Elastic constant C33 and elastic constant C12 of crystals of two elements

Below are 11 crystals of two elements with their elastic constant C33 and elastic constant C12. All values were calculated with PET-MAD-S 1.6 using UPET.

| crystal | structure | C33 (GPa) | C12 (GPa) |
|---|---|---|---|
| NbC | NiAs type | 661.7 | 180 |
| TaRu2 | P6_422 | 451.4 | 185 |
| WGe2 | I4/mmm | 368.4 | 104 |
| SiGe | wurtzite | 180.1 | 53 |
| Ga13C2 | R-3m | 139.2 | 43 |
| Sc2Ga | P6_3/mmc | 128.5 | 66 |
| Si7Sn | I-42m | 125.8 | 56 |
| MgS | wurtzite | 85.0 | 48 |
| Ba5Al9 | R-3m | 70.7 | 18 |
| V2Se5 | I4/mmm | 51.5 | 92 |
| LiPb | P4/mmm | 47.6 | 30 |

On the whole, the elastic constant C12 rises with the elastic constant C33. For Ga13C2 and V2Se5 the order is different: Ga13C2 has the higher elastic constant C33 (139.2 GPa versus 51.5 GPa), while its elastic constant C12 (43 GPa) is lower than that of V2Se5 (92 GPa). Values of elastic constant C33 range from 47.6 GPa for LiPb to 661.7 GPa for NbC.